### Distance to the site's neighbours, change in volume per atom and maximum gap near the Fermi level of point defects in crystals that contain selenium

Listed below are the distance to the site's neighbours, change in volume per atom and maximum gap near the Fermi level of 16 point defects in crystals that contain selenium, as calculated using PBE+D3(BJ) and the VASP code.

```
crystal	crystal structure	defect	mean distance to neighbours (Å)	change in volume (%)	max. gap near the Fermi level (eV)
In4Se3S	P3m1	Al-doped, cell of 32 atoms	2.425	-1.15	0.4
WSe2	P6_3/mmc	Te-doped, cell of 24 atoms	2.706	1.57	0.8
Al4Se3S	P3m1	Fe-doped, cell of 32 atoms	2.383	-1.24	0.2
MoSeS	P-3m1	Br-doped, cell of 24 atoms	2.605	0.85	0.5
Hg3SeS2	C2	P-doped, cell of 24 atoms	2.432	-1.66	0.7
W4Se7S	P3m1	As-doped, cell of 36 atoms	2.538	-0.31	0.4
Mo3TeSe4S	Cm	Sb-doped, cell of 27 atoms	2.708	-0.25	0.5
WSeS	P-6m2	V-doped, cell of 36 atoms	2.469	-0.73	0.8
W3MoSe6S2	P3m1	5.56% Sb	2.759	0.62	0.3
W2SeS3	P-6m2	16.7% Cl	2.501	-0.70	0.3
Se	P3_121	3.7% Br	2.694	0.81	0.2
W4Te3Se5	P3m1	Bi-doped, cell of 36 atoms	2.861	1.09	0.5
HfSeS	P3m1	Br-doped, cell of 27 atoms	2.784	0.96	0.6
GaInSeS	Cm	Sb-doped, cell of 36 atoms	2.812	1.38	0.5
Sb2Te2Se	R-3m	12.5% Ti	2.742	-1.68	0.2
W2Mo2SeS7	Cm	Sb-doped, cell of 24 atoms	2.781	1.94	0.4
```

The distance to the site's neighbours tends to be larger where the change in volume per atom is larger, although the trend is not strict. Not all crystals follow this pattern. The change in volume per atom is larger for As-doped W4Se7S (−0.31 %) than for Sb2Te2Se with 12.5% Ti (−1.68 %), whereas the distance to the site's neighbours of As-doped W4Se7S (2.538 Å) is smaller than that of Sb2Te2Se with 12.5% Ti (2.742 Å). Another departure concerns Te-doped WSe2, whose change in volume per atom of 1.57 % exceeds the 0.62 % of W3MoSe6S2 with 5.56% Sb, while its distance to the site's neighbours of 2.706 Å is smaller than the 2.759 Å obtained for W3MoSe6S2 with 5.56% Sb.